Overview of density and mean nearest-neighbour distance in crystals with the zinc-blende structure

For 8 crystals with the zinc-blende structure, the density and mean nearest-neighbour distance were calculated with PBEsol+U using Quantum ESPRESSO 7.5, and the results are given below. The mean atomic mass is not a calculated result but follows from the formula.

```
crystal  density (g/cm³)  mean atomic mass (u)  mean nearest-neighbour distance (Å)
MgS                 2.08                 28.18                                2.446
MgO                 2.80                 20.15                                1.981
ZnS                 4.16                 48.72                                2.330
CdS                 4.83                 72.23                                2.526
ZnO                 5.66                 40.69                                1.979
CuI                 5.87                 95.22                                2.597
CdO                 6.56                 64.20                                2.194
HgS                 7.58                116.33                                2.548
```

The largest mean nearest-neighbour distance in the table belongs to CuI (2.597 Å), the smallest to ZnO (1.979 Å). Crystals with a larger mean nearest-neighbour distance mostly have a higher mean atomic mass as well, though not without exception.

The tendency does not hold for MgS and CdO. With 2.446 Å against 2.194 Å, MgS leads in mean nearest-neighbour distance, while its mean atomic mass of 28.18 u is lower than the 64.20 u of CdO. The mean atomic mass of CdS is 72.23 u and that of HgS is 116.33 u, although their mean nearest-neighbour distance is nearly the same: 2.526 Å against 2.548 Å. In the series ZnS 2.330 Å, CdS 2.526 Å, HgS 2.548 Å, one element moves down its group, and the mean nearest-neighbour distance rises at each step.